## Table of calculated minimum optical phonon frequency and volume per atom for crystals of space group I4/mmm that contain nitrogen

The table below lists the minimum optical phonon frequency and volume per atom of 11 crystals of space group I4/mmm that contain nitrogen, calculated at the MACE-MPA-0 level with MACE.

| crystal | min. optical phonon at Γ (cm⁻¹) | volume per atom (Å³) |
|---|---|---|
| Y2Al3N5 | −336.00 | 11.7 |
| Y2Ga3N5 | −332.64 | 12.4 |
| Sc2AlInN4 | −167.10 | 11.2 |
| Cu2CN2 | −59.30 | 12.3 |
| HfW2CN2 | −27.16 | 10.8 |
| Ba2ZnN2 | 69.51 | 22.9 |
| Al3InN4 | 90.67 | 9.7 |
| Nb2VCN2 | 92.74 | 10.6 |
| Y3InN4 | 108.61 | 14.4 |
| LaN2 | 163.73 | 14.9 |
| Sc3InN4 | 165.69 | 11.8 |

The data do not reveal a clear dependence of the minimum optical phonon frequency on the volume per atom. The volume per atom is largest for Ba2ZnN2 (22.9 Å³) and smallest for Al3InN4 (9.7 Å³). Negative entries among the phonon frequencies in this table stand for imaginary modes, and their presence means that the corresponding structure is unstable in this form. Some of these crystals exist only on paper, and calculations of this kind cannot show whether all of them can be made.